# Calculated maximum shift of a host atom and outward shift of the neighbours of zinc vacancies in crystals that contain oxygen

Listed below are 11 zinc vacancies in crystals that contain oxygen together with their maximum shift of a host atom and outward shift of the neighbours. All values were calculated with PBEsol using the unnamed code.

| crystal | crystal structure | defect | max. shift of a host atom (Å) | mean outward shift of neighbours (Å) |
|---|---|---|---|---|
| MgZn5Cd2O8 | P3m1 | Zn vacancy (site 3 of 5), cell of 47 atoms | 0.30 | 0.29 |
| Zn2SiO4 | I-42d | Zn vacancy, cell of 27 atoms | 0.12 | 0.10 |
| CaZn5O6 | P3m1 | Zn vacancy (site 4 of 5), cell of 35 atoms | 0.31 | 0.31 |
| MgZn4Cd3O8 | Cm | Zn vacancy (site 3 of 3), cell of 31 atoms | 0.33 | 0.17 |
| MgZn3O4 | Cm | Zn vacancy (site 3 of 3), −2.4% biaxial strain in the (11-20) plane, cell of 31 atoms | 0.15 | 0.13 |
| Mg5ZnO6 | Amm2 | Zn vacancy, cell of 47 atoms | 0.19 | 0.17 |
| Mg2Zn3CdO6 | R3 | Zn vacancy, cell of 23 atoms | 0.77 | 0.47 |
| Zn3GaInO6 | R3m | Zn vacancy (site 2 of 3), cell of 32 atoms | 0.36 | 0.30 |
| ZnIn2O4 | spinel | Zn vacancy, cell of 27 atoms | 0.16 | 0.16 |
| Zn5CdO6 | P3m1 | Zn vacancy (site 3 of 5), cell of 47 atoms | 0.18 | 0.16 |
| ZnCO3 | R-3c | Zn vacancy, cell of 39 atoms | 0.18 | 0.14 |

When the crystals are compared by outward shift of the neighbours, those with the larger values are mostly found to have a larger maximum shift of a host atom too. This does not hold for every pair. The Zn vacancy in MgZn5Cd2O8 has a larger outward shift of the neighbours than the Zn vacancy in MgZn4Cd3O8 (0.29 Å against 0.17 Å), but a smaller maximum shift of a host atom (0.30 Å against 0.33 Å). The mean maximum shift of a host atom is 0.40 Å for the 4 crystals that contain cadmium and 0.21 Å for all others.